The table below lists the effective electron mass and density of 11 crystals of space group C2/m that contain sulfur, all calculated with PBEsol in GPAW.

<table>
<tr><th>crystal</th><th>electron mass (mₑ)</th><th>density (g/cm³)</th></tr>
<tr><td>Sr2TaAlS6</td><td>0.4</td><td>4.5</td></tr>
<tr><td>Ba3Ta4Pb3S16</td><td>0.9</td><td>5.3</td></tr>
<tr><td>NaIn2AgS4</td><td>0.2</td><td>5.0</td></tr>
<tr><td>Li2YBiS4</td><td>0.4</td><td>4.5</td></tr>
<tr><td>CsRbCu2S4</td><td>0.9</td><td>3.0</td></tr>
<tr><td>Ba3Nb4Pb3S16</td><td>0.8</td><td>4.5</td></tr>
<tr><td>Ba3V4Pb3S16</td><td>0.9</td><td>4.5</td></tr>
<tr><td>AlGaS3</td><td>0.6</td><td>3.3</td></tr>
<tr><td>AlInS3</td><td>0.1</td><td>3.8</td></tr>
<tr><td>Na6LiAuS4</td><td>0.4</td><td>2.9</td></tr>
<tr><td>Na6LiCuS4</td><td>0.3</td><td>2.1</td></tr>
</table>

Ba3Ta4Pb3S16 has the highest density in the table, at 5.3 g/cm³, while Na6LiCuS4 has the lowest density, at 2.1 g/cm³. We see no consistent pattern between the effective electron mass and the density among these entries. Averaged over the 3 entries that contain barium, the density comes to 4.8 g/cm³, against 3.6 g/cm³ for the remaining crystals.